# Computed work function and mean nearest-neighbour distance for a set of films with (100) faces that contain silicon

We report the work function and mean nearest-neighbour distance of 14 films with (100) faces that contain silicon, calculated at the PBE level with VASP 6.6.1.

```
crystal,crystal structure,film,work function (eV),mean nearest-neighbour distance (Å)
WSi2(100),I4/mmm,8.1 Å,5.0,2.564
TaReSi4(100),C2/m,7.9 Å,4.9,2.536
NiIrSi2(100),Pmn2_1,7.0 Å,4.9,2.308
Pd3SiSn2(100),–,"9 Å, Si at the surface",4.7,2.575
NiPtSiGe(100),Pmn2_1,5.4 Å,4.6,2.346
Si2Ge3Pb(100),I-4m2,8.2 Å,4.5,2.535
WMoSi4(100),C2/m,7.9 Å,4.5,2.547
CoCuSi2(100),Pmn2_1,5.1 Å,4.5,2.251
NbWSi4(100),C2/m,4.0 Å,4.4,2.533
TiTaSi2(100),–,"7 Å, Ta at the surface",4.0,2.639
Zr2HfTiSi4(100),–,"8 Å, Hf at the surface",3.5,2.526
BaCa2Si3(100),–,"8 Å, Ca at the surface",3.5,2.824
Ti3AlSi2(100),–,"10 Å, Al at the surface",3.4,2.491
SrSi(100),Cmcm,4.8 Å,2.8,2.764
```

The largest work function in the table belongs to WSi2(100) (5.0 eV), and the smallest to SrSi(100) (2.8 eV). Comparison of the work function with the mean nearest-neighbour distance reveals no consistent trend across these crystals. The mean work function is 3.6 eV for the 3 crystals that contain titanium and 4.4 eV for all others.